# Net spin moment per atom and mean nearest-neighbour distance, computed for crystals that contain cobalt

This table contains 19 crystals that contain cobalt with their net spin moment per atom and mean nearest-neighbour distance, calculated with PBEsol in VASP.

```
crystal     structure  net moment per atom (μB)  mean nearest-neighbour distance (Å)
MnFeCo2          Imm2                      2.16                                2.416
Mn2Fe3Co        P-3m1                      1.77                                2.396
Fe3CoNiPt3       P2/m                      1.49                                2.564
Co7Ni            Pmm2                      1.45                                2.432
GaFe2Co       Heusler                      1.41                                2.451
Fe3Co2Ni7       P-4m2                      1.32                                2.450
TlFeCo2       Heusler                      1.30                                2.578
MnCo2Pt5         Cmmm                      1.04                                2.675
Co9Cu5           P3m1                      0.98                                2.430
CoOs        CsCl type                      0.70                                2.510
ScCoO3           P4mm                      0.37                                1.898
Fe6CoNiB8          Pm                      0.35                                1.949
CeCoRu           Imma                      0.21                                2.606
TiCo8Mo3         P3m1                      0.12                                2.418
Sc2CoNiO6        P4mm                      0.11                                1.892
CoNiSi2          Pmm2                      0.06                                2.337
Co2SiGe        P2_1/m                      0.06                                2.280
Co3Ni4Sn4        P3m1                      0.03                                2.477
Co2Ir          I4/mmm                      0.00                                2.485
```

No clear dependence of mean nearest-neighbour distance on net spin moment per atom is apparent in these data. The 3 crystals that contain manganese have a mean net spin moment per atom of 1.66 μB. For the others, the mean is 0.62 μB.